For each of 8 films that contain cobalt, the maximum atomic spin moment, surface energy and density of states near the Fermi level were calculated with PBEsol in VASP and entered in the table below.

\begin{tabular}{lrrrrr}
\hline
crystal & crystal structure & film & max. spin moment of an atom (μB) & surface energy (J/m²) & DOS within 0.2 eV of the Fermi level (states/eV per atom) \\
\hline
CoRuSiGe(110) & P4mm & 6.6 Å & 0.527 & 1.5 & 0.8 \\
AlFe2Co(110) & P4/mmm & 3.9 Å & 2.455 & 2.3 & 1.0 \\
CoNiCu(110) & I4mm & 3.5 Å & 1.805 & 2.4 & 1.1 \\
MnCo3(110) & P4/mmm & 7.9 Å & 3.531 & 2.5 & 1.2 \\
CoCu2Ag(11-20) & P-6m2 & 7.8 Å & 1.780 & 1.5 & 0.7 \\
CoPd(11-20) & R-3m & 9.2 Å & 1.996 & 2.1 & 1.3 \\
CoCu(11-20) & WC type & 12.3 Å & 1.814 & 2.3 & 1.1 \\
FeCo(010) & P2\_1/m & 5.9 Å & 2.752 & 2.7 & 1.0 \\
\hline
\end{tabular}

The largest maximum atomic spin moment belongs to MnCo3(110) (3.531 μB) and the smallest to CoRuSiGe(110) (0.527 μB). The maximum atomic spin moment and the surface energy broadly go together: crystals whose maximum atomic spin moment is larger mostly have a higher surface energy. An exception is CoPd(11-20): its maximum atomic spin moment is larger than that of CoNiCu(110) (1.996 μB against 1.805 μB), yet its surface energy is lower (2.1 J/m² against 2.4 J/m²). With nearly equal maximum atomic spin moment, 1.780 μB for CoCu2Ag(11-20) and 1.814 μB for CoCu(11-20), the two crystals differ clearly in surface energy: 1.5 J/m² against 2.3 J/m².